The following entries cover 6 crystals that contain lead. Their volume per atom, formation energy and density of states near the Fermi level are calculated values, obtained with PW91 in GPAW 26.7.0. Densities from PW91 are usually slightly too low, as the volumes it gives are a little larger than measured.

```
crystal      structure  volume per atom (Å³)  formation energy (eV/atom)  DOS within 0.2 eV of the Fermi level (states/eV per atom)
Mg2Pb     antifluorite                  27.3                     -0.1156                                                       0.09
SiPb       zinc blende                  30.8                      0.4207                                                       0.11
Si2SnPb5          P3m1                  36.0                      0.3030                                                       0.26
SiPb             I-4m2                  24.6                      0.5513                                                       0.49
SiPb         CsCl type                  24.1                      0.5891                                                       0.62
VPb3             Pm-3n                  27.3                      0.4562                                                       0.82
```

The volume per atom ranges from 24.1 Å³ for SiPb (CsCl type) to 36.0 Å³ for Si2SnPb5. Crystals with a larger volume per atom tend to have a lower formation energy, although the relation is not strict. One exception is SiPb (zinc blende): its volume per atom of 30.8 Å³ is larger than the 27.3 Å³ of Mg2Pb, but its formation energy, 0.4207 eV/atom, is higher than that of Mg2Pb, -0.1156 eV/atom.